## Calculated substitution energy and distance to the site's neighbours of point defects in crystals that contain tin

The table below lists the substitution energy and distance to the site's neighbours of 11 point defects in crystals that contain tin, as calculated with PBEsol in the unnamed plane-wave code.

\begin{tabular}{lrrrr}
\hline
crystal & crystal structure & defect & substitution energy (eV) & mean distance to neighbours (Å) \\
\hline
Cu2ZnSnS4 & I-4 & Y-doped, cell of 32 atoms & -2.800 & 2.5742 \\
Cu2ZnSnSe4 & I-42m & Y-doped, cell of 32 atoms & -2.451 & 2.6942 \\
Si3Ge3SnC & Pmm2 & B-doped, cell of 32 atoms & -0.957 & 2.0793 \\
Ge2Sn3 & Cm & In-doped, cell of 30 atoms & 0.067 & 3.1023 \\
Sn & diamond & Pb-doped, cell of 32 atoms & 0.405 & 2.8909 \\
Au5Sn & R32 & Bi-doped, cell of 24 atoms & 0.674 & 3.0005 \\
Cu2HgSnTe4 & I-42m & Sb-doped, cell of 32 atoms & 0.880 & 2.8595 \\
SnPb4TeSe4 & Cm & Sb-doped, cell of 30 atoms & 1.205 & 2.9186 \\
ZrSnTeS3 & – & P-doped, sheet, cell of 36 atoms & 2.146 & 2.5346 \\
CuSn3O4 & – & P-doped, sheet, cell of 32 atoms & 5.010 & 2.5847 \\
SnO2 & Pbcn & As-doped, cell of 24 atoms & 6.119 & 2.2906 \\
\hline
\end{tabular}

The distance to the site's neighbours and the substitution energy of these crystals do not appear to be related in any clear way. Y-doped Cu2ZnSnS4 and P-doped ZrSnTeS3 have almost equal distances to the site's neighbours, 2.5742 Å and 2.5346 Å. Their substitution energies, however, are clearly different: -2.800 eV and 2.146 eV. The largest distance to the site's neighbours in the table belongs to In-doped Ge2Sn3 (3.1023 Å). The smallest belongs to B-doped Si3Ge3SnC (2.0793 Å).